The table below lists the substitution energy, change in volume per atom and distance to the site's neighbours of 15 chlorine-doped crystals, calculated with PBEsol in Quantum ESPRESSO.

| crystal | crystal structure | defect | substitution energy (eV) | change in volume (%) | mean distance to neighbours (Å) |
|---|---|---|---|---|---|
| CsO | Immm | Cl-doped, cell of 32 atoms | −0.376 | 6.7 | 3.103 |
| Al2O3 | R-3c | Cl-doped, cell of 40 atoms | 9.150 | 5.6 | 2.230 |
| AlGaO3 | R32 | Cl-doped, cell of 40 atoms | 6.813 | 5.1 | 2.265 |
| Al2GaF9 | Cmmm | Cl-doped, cell of 24 atoms | 3.763 | 4.5 | 2.182 |
| RuO2 | P4_2/mnm | Cl-doped, cell of 24 atoms | 2.401 | 3.8 | 2.199 |
| CuO | wurtzite | Cl-doped, cell of 36 atoms | 0.193 | 3.0 | 2.347 |
| Sr2ZrTiO6 | I4/m | Cl-doped, cell of 40 atoms | 3.808 | 2.9 | 2.395 |
| Zr3TiC4 | Pm-3m | Cl-doped, cell of 32 atoms | 0.241 | 2.4 | 2.450 |
| HfTi3O8 | C222 | Cl-doped, cell of 36 atoms | 3.033 | 2.1 | 2.434 |
| WC | WC type | Cl-doped, cell of 36 atoms | 3.240 | 2.0 | 2.303 |
| TiN | I4/mmm | Cl-doped, −1% biaxial strain in the (001) plane, cell of 32 atoms | 4.587 | 1.9 | 2.326 |
| CdS | zinc blende | Cl-doped, cell of 32 atoms | 0.404 | 1.8 | 2.756 |
| Cd2TeSe | P3m1 | Cl-doped, cell of 36 atoms | 0.292 | 1.2 | 2.852 |
| YSe | I4/mmm | Cl-doped, −2.4% biaxial strain in the (001) plane, cell of 32 atoms | 1.056 | −0.3 | 2.830 |
| MnS | R-3m | Cl-doped, cell of 28 atoms | 0.285 | −0.3 | 2.737 |

Of the crystals listed, Cl-doped Al2O3 has the highest substitution energy (9.150 eV) and Cl-doped CsO the lowest (−0.376 eV). Crystals with a larger distance to the site's neighbours generally have a lower substitution energy, although the trend is not without exceptions.

Cl-doped YSe and Cl-doped CuO go against this tendency. Cl-doped YSe has the larger distance to the site's neighbours (2.830 Å against 2.347 Å), yet its substitution energy is higher (1.056 eV against 0.193 eV). For the 3 entries that contain aluminium, the mean substitution energy comes to 6.575 eV. For all other entries it is 1.597 eV. The energies below are for neutral defects, taking the pure elements as the source and sink of the exchanged atoms.